Table of Young's modulus, elastic constant C44 and elastic constant C11 for crystals that contain aluminium

For 7 crystals that contain aluminium, we calculated the Young's modulus, elastic constant C44 and elastic constant C11 with MACE-MPA-0 in MACE 0.3.16, and the results are collected below.

```
crystal,structure,Young's modulus (GPa),C44 (GPa),C11 (GPa)
CsAlS2,Fd-3m,28,24.81,41.02
NbAlMo2,Heusler,50,55.26,157.37
Zr3Al3NiCu2,P-62m,147,80.72,178.70
Ba2AlRuO6,Fm-3m,195,100.49,215.03
Al5InPN5,P3m1,161,46.45,240.63
TiMn4Al8,I4/mmm,173,62.81,241.64
ScAlO3,cubic perovskite,314,108.60,421.05
```

On the whole, crystals with a higher Young's modulus also have a higher elastic constant C11, though the trend is not strict. One exception is Ba2AlRuO6 against Al5InPN5: Ba2AlRuO6 has the higher Young's modulus (195 GPa against 161 GPa), yet its elastic constant C11 is lower, at 215.03 GPa compared with 240.63 GPa. ScAlO3 has the highest Young's modulus in the table, at 314 GPa, while CsAlS2 has the lowest Young's modulus, at 28 GPa.